# Calculated distance to the site's neighbours and change in volume per atom of point defects in crystals that contain niobium

Calculations with PET-OMAD-S in UPET 0.3.1 provided the distance to the site's neighbours and change in volume per atom for the 17 point defects in crystals that contain niobium in the following table.

| crystal | crystal structure | defect | mean distance to neighbours (Å) | change in volume (%) |
|---|---|---|---|---|
| NbAl5 | R-3c | W-doped, cell of 36 atoms | 2.7907 | −0.950 |
| Nb | bcc | 12.5% Mn | 2.7837 | −5.338 |
| Nb5Si3 | P6_3/mcm | Ga-doped, cell of 32 atoms | 2.7816 | 0.414 |
| NbSi2 | P6_222 | 16.7% Sc | 2.7209 | 1.519 |
| TaNb2N3 | Pmn2_1 | 16.7% S | 2.3772 | 7.163 |
| LiNbO3 | R3c | 7.14% Cu | 2.3620 | 0.294 |
| NbMoN2 | Pmm2 | 12.5% Sb | 2.3615 | 2.404 |
| Ta2NbC3 | I4/mmm | N-doped, cell of 30 atoms | 2.2809 | −0.176 |
| NbWCN | P3m1 | Sn-doped, cell of 36 atoms | 2.2703 | 1.526 |
| Zr3NbC4 | R-3m | Ta-doped, cell of 32 atoms | 2.2545 | −1.015 |
| NbW2CN2 | Amm2 | 10% O | 2.2427 | 0.353 |
| TiNbN2 | Pmm2 | Hf-doped, cell of 32 atoms | 2.2148 | 0.709 |
| Zr2Hf2NbN5 | R3m | 16.7% Ti | 2.2136 | −1.264 |
| Ta4NbN5 | P-6m2 | 5% C | 2.2090 | 0.248 |
| TaNbVN3 | Amm2 | 16.7% C | 2.1554 | 0.663 |
| TaNbN2 | P-6 | 16.7% C | 2.1472 | 0.956 |
| NbSi3C4 | P3m1 | B-doped, cell of 32 atoms | 2.0607 | 0.691 |

In this set of crystals, the distance to the site's neighbours does not follow the change in volume per atom in any clear way. At 7.163 %, the change in volume per atom of TaNb2N3 with 16.7% S is the largest in the table, while Nb with 12.5% Mn has the smallest, −5.338 %.